Results for crystals of space group P6/mmm, lattice parameter c and density

I calculated the lattice parameter c and density of 12 crystals of space group P6/mmm with PW91 in Quantum ESPRESSO. The results are in the table. The mean atomic mass column comes from the formula, not from the calculations.

| crystal | c (Å) | mean atomic mass (u) | density (g/cm³) |
|---|---|---|---|
| BaSi2 | 5.053 | 64.5 | 4.199 |
| BaC2 | 4.792 | 53.8 | 7.055 |
| BaSb2 | 4.722 | 127.0 | 5.732 |
| BaAs2 | 4.662 | 95.7 | 5.473 |
| LaRu2 | 4.529 | 113.7 | 8.258 |
| LaGa2 | 4.456 | 92.8 | 6.402 |
| CaPt5 | 4.431 | 169.2 | 15.176 |
| BaAu2 | 4.191 | 177.1 | 10.153 |
| CaCu5 | 4.038 | 59.6 | 6.511 |
| LaCu2 | 3.844 | 88.7 | 7.072 |
| LaPd2 | 3.825 | 117.2 | 8.500 |
| TaB2 | 3.332 | 67.5 | 12.160 |

The lattice parameter c is largest for BaSi2 (5.053 Å) and smallest for TaB2 (3.332 Å). In most cases, the crystal with the higher density has the smaller lattice parameter c. LaRu2 and CaCu5 go against this. The density of LaRu2 is higher (8.258 g/cm³ against 6.511 g/cm³), but its lattice parameter c is larger (4.529 Å against 4.038 Å). CaPt5 and LaCu2 do not fit the tendency either. With 15.176 g/cm³, the density of CaPt5 is higher than the 7.072 g/cm³ of LaCu2, but the lattice parameter c of CaPt5 is larger, at 4.431 Å against 3.844 Å. For the 5 crystals that contain barium, the lattice parameter c averages 4.684 Å. The remaining crystals average 4.065 Å. Calculated with PW91, volumes are usually slightly larger than measured, so the densities are slightly lower than measured.